### Crystals of three elements and their calculated volume per atom, transverse speed of sound and shear modulus

The following table reports calculated volume per atom, transverse speed of sound and shear modulus for 14 crystals of three elements. The calculations were made with r2SCAN, and GPAW 26.7.0 was used throughout. The mean atomic mass given in the table is determined by the composition alone and does not derive from the calculations.

| crystal | structure | volume per atom (Å³) | transverse speed of sound (km/s) | shear modulus (GPa) | mean atomic mass (u) |
|---|---|---|---|---|---|
| Rb2PbCl6 | Fm-3m | 29.98 | 1.444 | 7.58 | 65.65 |
| Cd2SeS | R3m | 26.98 | 1.775 | 16.26 | 83.96 |
| K2BaS2 | P-3m1 | 32.75 | 2.214 | 13.90 | 55.93 |
| ZnCdTe2 | I-42d | 31.44 | 1.840 | 19.36 | 108.25 |
| In3AsP2 | Imm2 | 26.52 | 2.556 | 32.81 | 80.22 |
| Cd2SeS | Pmn2_1 | 26.95 | 1.773 | 16.25 | 83.96 |
| CdSnAs2 | I-42d | 28.30 | 2.147 | 25.75 | 95.24 |
| CsGeBr3 | cubic perovskite | 34.22 | 1.866 | 15.25 | 89.05 |
| TiOsTe | half-Heusler | 19.13 | 2.557 | 69.18 | 121.90 |
| NaAlSe2 | I-42d | 26.18 | 1.814 | 10.85 | 51.98 |
| LaAl3Pd2 | P6/mmm | 18.64 | 3.004 | 57.97 | 72.12 |
| BaSr3S4 | Pm-3m | 29.21 | 2.931 | 32.26 | 66.05 |
| NaCuSe | P4/nmm | 18.79 | 2.188 | 23.34 | 55.17 |
| LiInSn | half-Heusler | 25.29 | 2.285 | 27.51 | 80.16 |

The values of shear modulus lie between 7.58 GPa, found for Rb2PbCl6, and 69.18 GPa, found for TiOsTe. A tendency is apparent: the shear modulus is mostly higher in those crystals where the transverse speed of sound is higher. An exception is found in K2BaS2 and ZnCdTe2. The transverse speed of sound of K2BaS2 is higher (2.214 km/s against 1.840 km/s), but its shear modulus, at 13.90 GPa, is lower than that of ZnCdTe2, at 19.36 GPa. A similar transverse speed of sound, 2.556 km/s for In3AsP2 and 2.557 km/s for TiOsTe, is accompanied here by a distinct difference in shear modulus, 32.81 GPa as compared with 69.18 GPa.